**Crystals that contain scandium: band gaps**

Here are 13 crystals that contain scandium. We calculated their band gaps with r2SCAN+rVV10, using VASP. The geometries here were relaxed with LDA first. These calculations used them as they were. The mean atomic mass is just the formula, worked out. No calculation needed.

| crystal | structure | mean atomic mass (u) | band gap (eV) |
|---|---|---|---|
| MgScGaO4 | R3m | 29.00 | 4.01 |
| La2ScAlO6 | P4/mmm | 44.58 | 3.38 |
| Sc2AlBiO6 | R3 | 42.19 | 3.09 |
| Sc2AlGaIn2N6 | C2 | 41.69 | 2.74 |
| Sc2AlGa2InN6 | C2 | 37.93 | 2.70 |
| ScInN2 | Pmmn | 46.95 | 2.24 |
| Sc2AlInN4 | Pmm2 | 35.97 | 1.62 |
| Sc3AlInN5 | Imm2 | 34.67 | 1.23 |
| Sc3Al2N5 | Immm | 25.89 | 0.88 |
| Sc7InN8 | Cmmm | 33.85 | 0.55 |
| Sc7AlN8 | Cmmm | 28.36 | 0.34 |
| Sc2Ru2AsP | P-6 | 66.32 | 0.00 |
| ScZrInCo2 | Cmmm | 73.77 | 0.00 |

Split the table. The 3 crystals that contain oxygen have a mean band gap of 3.49 eV. The others have 1.23 eV. Sort by the band gap and look at the mean atomic mass. It jumps around. No clear relation.